Minimum direct gap, effective electron mass and effective hole mass for a set of crystals that contain aluminium

The table below lists the calculated minimum direct gap, effective electron mass and effective hole mass of 6 crystals that contain aluminium. All values were obtained with r2SCAN+D3(BJ) in VASP. These calculations start from structures that had previously been relaxed with PBE.

```json
[
  {"crystal": "AlGa3O6 (R3)", "minimum direct gap (eV)": 3.87, "electron mass (mₑ)": 0.28, "hole mass (mₑ)": 1.496},
  {"crystal": "LaLuAl2O6 (I-42m)", "minimum direct gap (eV)": 4.36, "electron mass (mₑ)": 0.71, "hole mass (mₑ)": 1.136},
  {"crystal": "ZnAl6SnN8 (Pm)", "minimum direct gap (eV)": 2.72, "electron mass (mₑ)": 0.28, "hole mass (mₑ)": 0.784},
  {"crystal": "AlBiSe3 (R3c)", "minimum direct gap (eV)": 1.39, "electron mass (mₑ)": 0.80, "hole mass (mₑ)": 0.497},
  {"crystal": "Al2TeC (R3m)", "minimum direct gap (eV)": 0.78, "electron mass (mₑ)": 0.31, "hole mass (mₑ)": 0.281},
  {"crystal": "Al4SbAsP2 (R3m)", "minimum direct gap (eV)": 1.03, "electron mass (mₑ)": 0.34, "hole mass (mₑ)": 0.278}
]
```

Of all entries, Al2TeC shows the smallest minimum direct gap, 0.78 eV, and LaLuAl2O6 the largest, 4.36 eV. The effective hole mass and the minimum direct gap tend to rise together: a larger effective hole mass usually comes with a larger minimum direct gap. Not every pair follows the rule. For AlGa3O6 the effective hole mass is 1.496 mₑ and for LaLuAl2O6 it is 1.136 mₑ, yet the minimum direct gap of AlGa3O6 (3.87 eV) is smaller than that of LaLuAl2O6 (4.36 eV). Not every crystal considered here is necessarily one that can be made. The calculations do not decide this, and some of the structures exist only on paper.